Calculated volume per atom and density of crystals that contain silicon

Using PET-MAD-S 1.6 as implemented in UPET 0.3.1, we computed the volume per atom and density of 8 crystals that contain silicon. The table below summarizes these values. Unlike the other columns, the mean atomic mass comes from the formula rather than from the calculations.

| crystal | structure | volume per atom (Å³) | mean atomic mass (u) | density (g/cm³) |
|---|---|---|---|---|
| SnGeSiC | Pmm2 | 18.057 | 57.9 | 5.321 |
| Ni3PtSi4 | Pmc2_1 | 12.755 | 60.4 | 7.869 |
| LaSi2 | I4_1/amd | 21.517 | 65.0 | 5.018 |
| SiGeO4 | P6_3mc | 18.685 | 27.5 | 2.440 |
| Ta3Nb2Si3C2 | Imm2 | 14.459 | 83.7 | 9.612 |
| NbW2MoSi6Ge2 | Pm | 14.002 | 72.5 | 8.601 |
| Si5Ge3 | Amm2 | 21.066 | 44.8 | 3.531 |
| VW2SiGe5 | Cm | 14.519 | 90.0 | 10.292 |

The values of the volume per atom span from 12.755 Å³, found for Ni3PtSi4, to 21.517 Å³, found for LaSi2. There is a broad tendency for the volume per atom to be smaller in crystals whose density is higher.

The trend does not hold for VW2SiGe5 and Ni3PtSi4. Although the density of VW2SiGe5, 10.292 g/cm³, is higher than that of Ni3PtSi4, 7.869 g/cm³, its volume per atom is larger, at 14.519 Å³ against 12.755 Å³. Density is the mean atomic mass divided by the volume per atom, so VW2SiGe5 can be denser than Ni3PtSi4 while taking up more room per atom. Its atoms average 90.0 u, compared with 60.4 u for Ni3PtSi4. The comparison of LaSi2 with SiGeO4 departs from the tendency as well, since LaSi2 has the higher density, 5.018 g/cm³ compared with 2.440 g/cm³, while its volume per atom is larger, at 21.517 Å³ against 18.685 Å³. That LaSi2 is denser than SiGeO4 despite its larger volume per atom is explained by the mass of its atoms, which average 65.0 u against 27.5 u.